Maximum zone-centre phonon frequency without LO shift, elastic constant C13 and elastic constant C44 of crystals of three elements

UPET calculations with PET-MAD-S 1.6 provided the maximum zone-centre phonon frequency without LO shift, elastic constant C13 and elastic constant C44 of the 10 crystals of three elements in the table.

| crystal | structure | max. phonon at Γ, no LO shift (cm⁻¹) | C13 (GPa) | C44 (GPa) |
|---|---|---|---|---|
| Ta2GeC | R-3m | 629.0 | 107 | 53.06 |
| MoSi3C4 | P3m1 | 838.1 | 104 | 96.76 |
| LiSc2Ga2 | P4/mbm | 389.8 | 62 | 57.43 |
| MgZn3Se4 | I-42m | 298.6 | 46 | 35.96 |
| CaAg2S2 | P-3m1 | 245.5 | 45 | 23.12 |
| MgReN2 | P6_3/mmc | 679.2 | 42 | 174.55 |
| NaLi4F5 | R-3m | 612.9 | 31 | 44.48 |
| RbZnBi | P4/nmm | 152.1 | 12 | 10.17 |
| CsTlI2 | P-3m1 | 70.5 | 10 | 10.10 |
| LiPTe2 | R3m | 342.1 | 9 | 3.94 |

Of the crystals listed, MoSi3C4 has the highest maximum zone-centre phonon frequency without LO shift (838.1 cm⁻¹) and CsTlI2 the lowest (70.5 cm⁻¹). In general, the elastic constant C44 is higher where the maximum zone-centre phonon frequency without LO shift is higher. LiPTe2 departs from this tendency: its maximum zone-centre phonon frequency without LO shift is higher than that of CaAg2S2 (342.1 cm⁻¹ against 245.5 cm⁻¹), yet its elastic constant C44 is lower (3.94 GPa against 23.12 GPa).